The table lists the work function, surface energy and mean nearest-neighbour distance of 9 films that contain copper, calculated with r2SCAN+rVV10 in the unnamed plane-wave code.

\begin{tabular}{lrrrrr}
\hline
crystal & crystal structure & film & work function (eV) & surface energy (J/m²) & mean nearest-neighbour distance (Å) \\
\hline
Nb2Al3Cu(10-10) & P6\_3/mmc & 13.3 Å & 4.3 & 2.48 & 2.60 \\
InCu2Sb(11-20) & P-6m2 & 12.6 Å & 4.5 & 1.08 & 2.57 \\
Cu3SbTe4(100) & I-42m & 15.1 Å & 5.1 & 0.63 & 2.55 \\
Cu4Pd(010) & I4/m & 7.3 Å & 4.7 & 2.01 & 2.51 \\
Cu3Ge(10-11) & P6\_3/mmc & 12.2 Å & 4.6 & 1.62 & 2.48 \\
Ni2Cu7(10-10) & P-31m & 15.0 Å & 4.4 & 2.43 & 2.45 \\
VCoCu(010) & Imm2 & 10.5 Å & 4.6 & 3.37 & 2.44 \\
NiCu2(110) & fluorite & 5.6 Å & 4.9 & 1.73 & 2.30 \\
Ba2CuO3(100) & Immm & 9.4 Å & 2.8 & 1.49 & 2.13 \\
\hline
\end{tabular}

In this table the work function and the surface energy show no clear relation. Of all entries, Cu3SbTe4(100) has the largest work function (5.1 eV) and Ba2CuO3(100) the smallest work function (2.8 eV).